# Data set of minimum direct gap and volume per atom for crystals of space group I-4m2

The table below contains 12 crystals of space group I-4m2. For each of them it gives the minimum direct gap and volume per atom, which were calculated with LDA using CP2K.

```
crystal	minimum direct gap (eV)	volume per atom (Å³)
In3AsP2	0.2	25.8
AlIn2As3	0.3	25.7
SiGe4	0.3	21.3
Hg3Pb2Te5	0.6	37.7
Ti2CO2	0.7	11.9
Ga2InP3	1.1	21.4
Ga3AsP2	1.2	20.5
AlGa4P5	1.4	19.8
Zn2CdS3	1.5	20.5
Al3AsP2	1.8	20.7
Sc2InN3	2.0	14.3
Al2GaN3	3.5	10.5
```

There is a tendency, with some exceptions, for the minimum direct gap to be smaller in crystals where the volume per atom is larger. Al3AsP2 and Ti2CO2 go against this tendency. The volume per atom of Al3AsP2 (20.7 Å³) is larger than that of Ti2CO2 (11.9 Å³), yet its minimum direct gap (1.8 eV) is larger than the minimum direct gap of Ti2CO2 (0.7 eV). The volume per atom neither rises nor falls steadily along Al3AsP2 20.7 Å³, Ga3AsP2 20.5 Å³, In3AsP2 25.8 Å³, even though only one element changes down a group.